Calculated Debye temperature and heat capacity at 300 K for crystals of the CsCl type that contain tungsten

The table lists the Debye temperature and heat capacity at 300 K of 6 crystals of the CsCl type that contain tungsten. I calculated all values with PET-OMAD-S in UPET.

| crystal | elastic Debye temperature (K) | isobaric heat capacity at 300 K (J/(K·mol of atoms)) |
|---|---|---|
| CrW | 387 | 23.1 |
| WMo | 359 | 23.7 |
| VW | 293 | 23.2 |
| ReW | 288 | 24.4 |
| NbW | 280 | 23.8 |
| TaW | 237 | 24.3 |

The highest Debye temperature in the table belongs to CrW (387 K), the lowest to TaW (237 K). The Debye temperature and the heat capacity at 300 K tend to move in opposite directions in this set.

WMo does not follow this: its Debye temperature is higher than that of VW (359 K against 293 K), yet its heat capacity at 300 K is higher (23.7 J/(K·mol of atoms) against 23.2 J/(K·mol of atoms)). Along VW 293 K, NbW 280 K, TaW 237 K, where one element moves down its group, the Debye temperature falls step by step.